**Computed change in volume per atom and distance to the site's neighbours for point defects in crystals that contain silicon**

Calculations with PET-OMat-S, performed in UPET 0.3.1, provide the change in volume per atom and distance to the site's neighbours of the 12 point defects in crystals that contain silicon shown below.

| crystal | crystal structure | defect | change in volume (%) | mean distance to neighbours (Å) |
|---|---|---|---|---|
| SiGe | zinc blende | As-doped, cell of 32 atoms | 0.066 | 2.466 |
| ZrHfSi2O8 | I-4m2 | 16.7% B | -1.568 | 1.513 |
| Si | diamond | Nb-doped, cell of 32 atoms | 1.789 | 2.527 |
| NiPdPt2Si4 | Pm | 12.5% Au | 0.777 | 2.732 |
| SiB3 | Imma | Zn-doped, cell of 64 atoms | 1.657 | 2.102 |
| SiC | I-4m2 | 12.5% B, +0.5% biaxial strain in the (001) plane | 1.617 | 1.947 |
| Si5Sn3 | R3m | P-doped, +1.6% biaxial strain in the (0001) plane, cell of 32 atoms | -0.458 | 2.475 |
| CoNi3Si4 | Pmn2_1 | 8.33% Ag | 2.468 | 2.619 |
| Ni2SiO4 | spinel | Bi-doped, cell of 28 atoms | 7.520 | 2.105 |
| Pd2SiGe | Pmc2_1 | Al-doped, cell of 32 atoms | 0.126 | 2.686 |
| HfSi | Pnma | 6.25% Nb | -0.649 | 2.730 |
| SiS2 | I-42d | Sb-doped, cell of 24 atoms | 4.304 | 2.505 |

For the crystals listed, the distance to the site's neighbours varies without any clear dependence on the change in volume per atom.